**Crystals of three elements, calculated minimum direct gaps**

For 6 crystals of three elements, the minimum direct gaps were calculated at the SG4 level in VASP. The results are tabulated below. The structures were not relaxed in these runs. They had been relaxed earlier with r2SCAN+D3(BJ). The mean atomic mass was not a result of the calculations. It followed from the chemical formula.

```
crystal          mean atomic mass (u)  minimum direct gap (eV)
Te6H2C7 (P-1)                    56.8                    0.389
H2Se6C7 (P-1)                    37.3                    0.900
H2C7S6 (P-1)                     18.6                    1.043
H2C3S2 (P2_1/c)                  14.6                    1.216
GaInS3 (Cmc2_1)                  56.1                    1.901
H2C7O6 (P-1)                     12.1                    1.913
```

A higher mean atomic mass mostly went together with a smaller minimum direct gap. Against the tendency, GaInS3 shows a higher mean atomic mass than H2C7S6 (56.1 u vs. 18.6 u), while its minimum direct gap is larger (1.901 eV vs. 1.043 eV). A pair with almost equal mean atomic mass but distinct minimum direct gap was Te6H2C7 and GaInS3: 56.8 u and 56.1 u, against 0.389 eV and 1.901 eV. The minimum direct gap was largest for H2C7O6 (1.913 eV) and smallest for Te6H2C7 (0.389 eV).